For 12 crystals of three elements, minimum optical phonon frequency, volume per atom, bulk modulus and Young's modulus as calculated with PET-MAD-S 1.6 using UPET 0.3.1.

```
crystal,structure,min. optical phonon at Γ (cm⁻¹),volume per atom (Å³),bulk modulus (GPa),Young's modulus (GPa)
VMoC2,Pmma,164.9,9.91,261.9,505.7
Sc4N3F3,C2,140.1,12.84,131.3,140.7
MgNbMo2,P2/m,135.2,16.75,166.6,181.6
Ti2NbN3,C2/m,105.5,9.95,259.3,334.8
NaGaS2,I-42d,88.0,22.77,36.3,28.9
TiNb5N6,P-6m2,84.3,10.51,235.9,438.9
GeSn6C5,R3,82.1,17.80,109.2,163.3
TaNb3Ru4,Cmmm,81.6,15.85,205.0,176.9
MgZnSe2,Pmc2_1,52.3,24.53,53.5,57.4
Al3Ga2As5,R3m,45.2,22.88,66.8,99.9
KTaO3,cubic perovskite,-80.6,12.74,181.7,290.5
Ge3SnS4,C2/m,-101.9,21.48,44.8,76.2
```

Mostly, a crystal with a larger volume per atom has a lower Young's modulus. Against the trend, MgNbMo2 has a larger volume per atom than Sc4N3F3, 16.75 Å³ against 12.84 Å³, while its Young's modulus of 181.6 GPa is higher than the 140.7 GPa of Sc4N3F3. The largest volume per atom belongs to MgZnSe2 at 24.53 Å³, the smallest volume per atom to VMoC2 at 9.91 Å³. 3 crystals contain nitrogen. Their mean volume per atom is 11.10 Å³, that of the others 18.30 Å³.

The phonon frequencies include negative values. These mark imaginary modes, so the structure is not stable in this form.